### Formation energy and bulk modulus across crystals of three elements

All values in the following table come from LDA calculations in SIESTA and give the formation energy and bulk modulus of 7 crystals of three elements.

```
crystal,structure,formation energy (eV/atom),bulk modulus (GPa)
Na2LiSb,P6_3mc,-0.50,21
ZnSnO3,R32,-1.94,187
MgHg2S3,P3m1,-0.70,64
MgZnSe2,R3m,-0.90,63
InAlSb2,P-4m2,-0.12,53
TaMoS4,Pmmn,-1.26,67
ReW2O9,Cmmm,-2.38,268
```

- Of all the crystals in the table, ReW2O9 has the highest bulk modulus at 268 GPa, while Na2LiSb has the lowest at 21 GPa.
- On the whole, the bulk modulus runs against the formation energy: where the formation energy is higher, the bulk modulus tends to be lower.
- One exception to this is MgHg2S3, which has a higher formation energy than MgZnSe2 (-0.70 eV/atom against -0.90 eV/atom), yet its bulk modulus of 64 GPa is higher than the 63 GPa of MgZnSe2.